**Calculated density and lattice parameter a of crystals with the fcc structure**

The data cover 12 crystals with the fcc structure. Their density and lattice parameter a were computed in VASP at the MS2 level.

```
crystal  density (g/cm³)  a (Å)
Al                   2.8  4.013
Ti                   4.6  4.097
La                   6.5  5.207
Zr                   6.6  4.510
Sb                   7.8  4.693
Ag                  10.7  4.066
Pd                  12.1  3.881
Rh                  12.5  3.793
Au                  19.4  4.072
Re                  21.3  3.872
Pt                  21.8  3.905
Ir                  22.9  3.822
```

The lattice parameter a and the density tend to move in opposite directions. Where the lattice parameter a is larger, the density is mostly lower. Sb and Al go against this tendency. Sb has the larger lattice parameter a of the two (4.693 Å against 4.013 Å). Yet its density is higher (7.8 g/cm³ against 2.8 g/cm³). Among these crystals, the lattice parameter a is largest for La (5.207 Å). It is smallest for Rh (3.793 Å). The lattice parameter a is almost equal for Pd (3.881 Å) and Re (3.872 Å). The density is 12.1 g/cm³ for Pd and 21.3 g/cm³ for Re.